This section reports calculated surface energy and mean nearest-neighbour distance for 11 films that contain aluminium. All values come from PET-OMAD-S calculations carried out in UPET.

| crystal | crystal structure | film | surface energy (J/m²) | mean nearest-neighbour distance (Å) |
|---|---|---|---|---|
| AlPO4(110) | C222_1 | 5.1 Å | 0.555 | 1.58 |
| YAl3N4(010) | Cm | 6.6 Å | 1.337 | 1.88 |
| AlB2AsP2(11-20) | P3m1 | 8.7 Å | 1.020 | 2.02 |
| Sc3AlN4(010) | C2/m | 7.7 Å | 2.828 | 2.04 |
| AlAgSe2(110) | I-42d | 10.4 Å | 0.365 | 2.42 |
| Al4AuPd(11-20) | R-3m | 4.2 Å | 1.322 | 2.50 |
| AlGa2Sb3(100) | Imm2 | 6.5 Å | 0.555 | 2.64 |
| AlIn2Sb2As(11-20) | P3m1 | 8.9 Å | 0.483 | 2.65 |
| AlW2(001) | Fmmm | 6.5 Å | 3.947 | 2.68 |
| SrAl2Ga2(010) | Imm2 | 6.7 Å | 0.750 | 2.74 |
| SrAl2InSb(11-20) | P3m1 | 9.0 Å | 0.467 | 2.86 |

At 3.947 J/m², the surface energy of AlW2(001) exceeds that of every other entry, and at 0.365 J/m², the surface energy of AlAgSe2(110) is below all the rest. The mean nearest-neighbour distance and the surface energy do not appear to be related in any consistent way here. Splitting the table, the 3 entries that contain antimony average 0.502 J/m² in surface energy, compared with 1.516 J/m² for the others. The surface energies of AlGa2Sb3(100) and AlW2(001), at 0.555 J/m² and 3.947 J/m², are well apart, even though their mean nearest-neighbour distances are nearly equal at 2.64 Å and 2.68 Å.